**Calculated formation energy and mean nearest-neighbour distance of crystals that contain zirconium**

The table lists the formation energy and mean nearest-neighbour distance of 8 crystals that contain zirconium, as calculated with PBE in VASP 6.6.1. The mean atomic mass is given by the formula of each crystal and does not come from the calculations.

| crystal | structure | formation energy (eV/atom) | mean nearest-neighbour distance (Å) | mean atomic mass (u) |
|---|---|---|---|---|
| ZrTa2 | I4/mmm | 0.09 | 2.8765 | 151.04 |
| SrZrZn4Si4 | P4mm | -0.12 | 2.5790 | 55.27 |
| ZrWS4 | P1 | -0.65 | 2.3041 | 67.22 |
| ZrHfNbN3 | P-3m1 | -1.51 | 2.2422 | 67.44 |
| Zr2GeO6 | P-3m1 | -2.55 | 2.1232 | 39.01 |
| ZrTa2NbO8 | P-4m2 | -2.58 | 2.1285 | 56.17 |
| Ba2ZrTaO6 | P4/mmm | -3.07 | 2.2458 | 64.28 |
| Ba2ZrTiO6 | Pmm2 | -3.19 | 2.1579 | 50.97 |

Of all crystals listed, ZrTa2 has the largest mean nearest-neighbour distance (2.8765 Å), while Zr2GeO6 has the smallest (2.1232 Å). The table shows a tendency for the mean nearest-neighbour distance to be larger in crystals whose formation energy is higher. The tendency does not hold for every pair. For Zr2GeO6, the formation energy is higher than for Ba2ZrTaO6 (-2.55 eV/atom and -3.07 eV/atom), but the mean nearest-neighbour distance is smaller (2.1232 Å and 2.2458 Å).